For 7 crystals of space group Pm that contain antimony, the table gives the lattice parameter a, minimum optical phonon frequency and formation energy as obtained from PBE calculations carried out with VASP 6.6.1. The mean atomic mass is simply obtained from the formula, whereas the other values come from the calculations.

```
crystal,a (Å),mean atomic mass (u),min. optical phonon at Γ (cm⁻¹),formation energy (eV/atom)
Al2GaSb2As,6.033,74,47.1,-0.2296
Ga4SbAsP2,7.042,67,47.5,-0.2726
GaIn3SbAs3,7.184,95,28.7,-0.1820
Ga3InSb4,7.345,101,30.8,-0.1293
In4SbAsP2,7.578,90,33.3,-0.1627
Cs3KAg2Sb2,6.933,112,33.9,-0.3959
Ga3In3SbAs5,7.426,87,39.9,-0.2341
```

Of the crystals listed, Ga4SbAsP2 has the highest minimum optical phonon frequency, 47.5 cm⁻¹, and GaIn3SbAs3 the lowest, 28.7 cm⁻¹. The mean atomic mass and the minimum optical phonon frequency run roughly against each other: a higher mean atomic mass usually comes with a lower minimum optical phonon frequency. An exception is found in Cs3KAg2Sb2 and GaIn3SbAs3, where the crystal with the higher mean atomic mass, Cs3KAg2Sb2 (112 u against 95 u), has the higher minimum optical phonon frequency, 33.9 cm⁻¹ against 28.7 cm⁻¹. The 4 crystals that contain indium have a mean minimum optical phonon frequency of 33.2 cm⁻¹, compared with 42.8 cm⁻¹ for the rest.